Crystals of three elements and their elastic constants C13

Listed here are 9 crystals of three elements with their elastic constants C13. The values come from calculations with PET-MAD-S 1.6, run in UPET. Mean atomic masses in the table come directly from the formulas, not from the calculations.

| crystal | structure | mean atomic mass (u) | C13 (GPa) |
|---|---|---|---|
| Si4Ge5Sn | I-4 | 59.42 | 51.22 |
| Al2In3Ag3 | P-6m2 | 90.25 | 53.02 |
| GaInN2 | R-3m | 53.14 | 99.86 |
| Al2GaBi3 | P3m1 | 125.10 | 22.14 |
| HfGe5N8 | R-3m | 46.69 | 103.64 |
| SrHgTe2 | R-3m | 135.85 | 29.84 |
| ZnHgSe2 | P3m1 | 105.98 | 35.21 |
| BaAu4S6 | R-3m | 101.60 | 20.73 |
| Sr3V2O8 | R-3m | 37.90 | 66.46 |

A higher elastic constant C13 goes, on the whole, with a lower mean atomic mass. Against the trend, SrHgTe2 combines a higher elastic constant C13 than BaAu4S6 (29.84 GPa versus 20.73 GPa) with a higher mean atomic mass (135.85 u versus 101.60 u). HfGe5N8 shows the highest elastic constant C13 in the table (103.64 GPa), while BaAu4S6 shows the lowest (20.73 GPa).